For 9 crystals of space group C2/c, volume per atom, maximum atomic spin moment and formation energy were calculated with PBE+U using VASP and are tabulated below. The mean atomic mass column comes from the formula alone.

| crystal | mean atomic mass (u) | volume per atom (Å³) | max. spin moment of an atom (μB) | formation energy (eV/atom) |
|---|---|---|---|---|
| Gd3Si2P4 | 72.4 | 21.6 | 6.99 | -0.744 |
| EuNi8Ge3 | 69.9 | 13.3 | 6.66 | -0.312 |
| CsCrAgO3 | 56.8 | 19.6 | 2.10 | -1.598 |
| CsRb3Fe2O5 | 52.8 | 21.7 | 4.11 | -1.670 |
| NaV2PbF9 | 38.7 | 14.1 | 1.90 | -3.092 |
| CaMnGe2O6 | 33.6 | 12.9 | 4.62 | -2.449 |
| SrV4O7 | 33.6 | 15.9 | 1.95 | -2.561 |
| Mg2Nb2MnO8 | 32.1 | 11.8 | 4.61 | -2.949 |
| FeNiSi2O6 | 26.7 | 10.8 | 3.75 | -2.517 |

The maximum atomic spin moment is largest for Gd3Si2P4 (6.99 μB) and smallest for NaV2PbF9 (1.90 μB). Crystals with a higher formation energy mostly have a larger maximum atomic spin moment.

Compared with Mg2Nb2MnO8, CsCrAgO3 has the higher formation energy (-1.598 eV/atom against -2.949 eV/atom), yet its maximum atomic spin moment of 2.10 μB is smaller than the 4.61 μB of Mg2Nb2MnO8. The mean maximum atomic spin moment is 3.52 μB among the 6 crystals that contain oxygen and 5.18 μB among the others.